Table of Drude plasma energy, mean nearest-neighbour distance and product of resistivity and mean free path for crystals of space group P6_3/mmc

Calculations with PBEsol, carried out in the unnamed plane-wave code, gave the Drude plasma energy, mean nearest-neighbour distance and product of resistivity and mean free path of 8 crystals of space group P6_3/mmc shown in the table.

```
crystal,Drude plasma energy (eV),mean nearest-neighbour distance (Å),resistivity × mean free path (×10⁻¹⁶ Ω m²)
Ti2S,2.0,2.44,24.9
Ti2Al,3.3,2.65,11.9
Sc2Si,3.6,2.77,10.4
RuB2,3.6,1.96,15.3
Al2Re,3.6,2.52,18.3
LaSiGe,6.0,2.72,8.9
Rh,8.2,2.67,4.0
Cd,8.5,3.00,9.7
```

Among these crystals, the mean nearest-neighbour distance reached its maximum of 3.00 Å for Cd and its minimum of 1.96 Å for RuB2. On the whole, the mean nearest-neighbour distance and the product of resistivity and mean free path moved in opposite directions: crystals whose mean nearest-neighbour distance was larger mostly had a smaller product of resistivity and mean free path. The trend was broken by Sc2Si and Rh: although the mean nearest-neighbour distance was larger for Sc2Si (2.77 Å) than for Rh (2.67 Å), the product of resistivity and mean free path of Sc2Si was larger, at 10.4 ×10⁻¹⁶ Ω m² against 4.0 ×10⁻¹⁶ Ω m².